Crystals of space group Cmmm that contain oxygen: calculated band gaps

Using SIESTA at the vdW-DF-cx level, we have calculated the band gaps of 6 crystals of space group Cmmm that contain oxygen. The results are collected in the table below. The calculations employ structures relaxed in advance with PBEsol. Unlike the other columns, the mean atomic mass is determined by the formula and not by calculation.

```
crystal,band gap (eV),mean atomic mass (u)
NbW3O8,0.00,64.37
HfGeO4,1.52,52.52
BaSrZr2O6,3.10,50.34
ZrGeO4,1.25,37.98
NbVO4,0.00,34.64
TiGeO4,1.19,30.75
```

The band gap and the mean atomic mass do not appear to be related in any systematic way here. The series TiGeO4 1.19 eV, ZrGeO4 1.25 eV, HfGeO4 1.52 eV differs only in one element, taken from successive rows of the same group, and shows a steady increase in the band gap.